Calculated surface energy and minimum direct gap of films with (010) faces that contain antimony

GPAW calculations with PBEsol provided the surface energy and minimum direct gap of the 12 films with (010) faces that contain antimony in the table.

```
crystal            crystal structure    film  surface energy (J/m²)  minimum direct gap (eV)
Bi3SbTe3S3(010)                   Cm   4.2 Å                   0.24                     1.66
Ga2In2SbAs3(010)                  Cm   4.2 Å                   0.44                     1.60
Bi2Sb2Te3Se3(010)               C2/m   4.2 Å                   0.28                     1.31
Al2In3SbAs4(010)                  Cm   8.5 Å                   0.59                     1.17
Ga3InSbAs3(010)                   Cm   8.3 Å                   0.55                     1.08
AlGa2Sb3(010)                   Imm2  13.0 Å                   0.54                     1.04
AlGaInSb3(010)                    Cm  13.3 Å                   0.49                     0.81
AlGa3Sb4(010)                     Cm  10.8 Å                   0.58                     0.57
BaSbBr(010)                     Fdd2  10.2 Å                   0.30                     0.45
OsSbSe(010)                   P2_1/c  12.6 Å                   1.32                     0.39
Sc2Sb2Te5Se(010)                  Cm   6.0 Å                   0.57                     0.36
NaLiSb2Se4(010)                   Cm  14.3 Å                   0.21                     0.33
```

The surface energy ranges from 0.21 J/m² for NaLiSb2Se4(010) to 1.32 J/m² for OsSbSe(010). No clear relation between the minimum direct gap and the surface energy is apparent in the table.